## Results for crystals of space group Pm that contain phosphorus: formation energy, density and effective hole mass

My calculations with PBE in the unnamed code gave the formation energy, density and effective hole mass of the 8 crystals of space group Pm that contain phosphorus shown in the table. Unlike the other columns, the mean atomic mass comes from the formula and not from the calculations.

| crystal | formation energy (eV/atom) | density (g/cm³) | mean atomic mass (u) | hole mass (mₑ) |
|---|---|---|---|---|
| AlGa4In3P8 | -0.37 | 4.081 | 56.13 | 0.19 |
| Ga4In4AsP7 | -0.31 | 4.474 | 64.37 | 0.13 |
| Al12SbAs9P2 | -0.47 | 3.476 | 49.24 | 0.26 |
| AlGaIn3P5 | -0.33 | 4.106 | 59.60 | 0.19 |
| Al2GaIn2P5 | -0.42 | 3.679 | 50.82 | 0.24 |
| AlGa2As2P | -0.42 | 4.241 | 57.87 | 0.16 |
| Al4SbAsP2 | -0.42 | 3.216 | 45.82 | 0.25 |
| Ta2NbPO10 | -2.40 | 5.733 | 46.13 | 1.95 |

The effective hole mass ranges from 0.13 mₑ for Ga4In4AsP7 to 1.95 mₑ for Ta2NbPO10. In general I found that a higher mean atomic mass goes together with a smaller effective hole mass, but not in every case. I noticed at least one case that does not fit. With 49.24 u, the mean atomic mass of Al12SbAs9P2 is higher than the 45.82 u of Al4SbAsP2, but the effective hole mass of Al12SbAs9P2 is larger, at 0.26 mₑ against 0.25 mₑ. Al4SbAsP2 and Ta2NbPO10 have nearly the same mean atomic mass (45.82 u and 46.13 u), but their effective hole masses are clearly different, at 0.25 mₑ and 1.95 mₑ. The 5 crystals that contain gallium have a mean effective hole mass of 0.18 mₑ, while the others have a mean of 0.82 mₑ. I should mention that volumes from PBE are usually slightly larger than measured, which makes the densities slightly too low.